For 18 crystals that contain molybdenum, the Poisson's ratio, shear modulus, Debye temperature and volume per atom were calculated with PET-OMat-S in UPET 0.3.1 and collected in the table below.

| crystal | structure | Poisson's ratio | shear modulus (GPa) | elastic Debye temperature (K) | volume per atom (Å³) |
|---|---|---|---|---|---|
| CrMo3N4 | P2/m | 0.2413 | 204 | 759 | 9.64 |
| TaMo2CN2 | P3m1 | 0.2647 | 188 | 629 | 10.55 |
| Al3Mo3Si2Ge | C2 | 0.2462 | 101 | 543 | 14.66 |
| VMoSn2O8 | Imm2 | 0.3154 | 82 | 542 | 11.86 |
| Ti3MoN2 | Imm2 | 0.3125 | 77 | 516 | 12.50 |
| Al3Mo3SiGe2 | C2 | 0.2477 | 98 | 514 | 14.94 |
| Ti3MoSi4 | Pmm2 | 0.3165 | 63 | 484 | 14.87 |
| Mo6SiGe | Pm-3 | 0.2859 | 117 | 476 | 14.97 |
| MoSiGe | Fdd2 | 0.2818 | 87 | 463 | 14.53 |
| Li2CuMo2O8 | P-1 | 0.2500 | 42 | 447 | 11.17 |
| RhIrWMo | Pmmm | 0.2773 | 156 | 420 | 14.95 |
| Nb6MoN7 | R-3m | 0.3982 | 58 | 405 | 10.93 |
| AlPtMo6 | Pm-3 | 0.3210 | 88 | 386 | 15.53 |
| FeCoPtMo | P4/mmm | 0.3063 | 87 | 369 | 13.46 |
| CoAgMo6 | Pm-3 | 0.3715 | 63 | 337 | 15.31 |
| TaW2Mo | Ama2 | 0.3157 | 103 | 331 | 16.85 |
| TiNbAlMo | F-43m | 0.3869 | 39 | 321 | 16.54 |
| FeMoSn | P6_3/mmc | 0.3818 | 38 | 268 | 15.77 |

A higher Poisson's ratio tended to go with a lower Debye temperature in this table. VMoSn2O8 and Li2CuMo2O8 did not fit this. The Poisson's ratio of VMoSn2O8 was higher (0.3154 against 0.2500), but its Debye temperature, 542 K, was higher than the 447 K of Li2CuMo2O8.

Although VMoSn2O8 and TaW2Mo were close in Poisson's ratio, at 0.3154 and 0.3157, their Debye temperatures of 542 K and 331 K were clearly apart. The 4 crystals that contain germanium had a mean Poisson's ratio of 0.2654, the others one of 0.3185. Of all entries, Nb6MoN7 had the highest Poisson's ratio, at 0.3982, and CrMo3N4 the lowest, at 0.2413.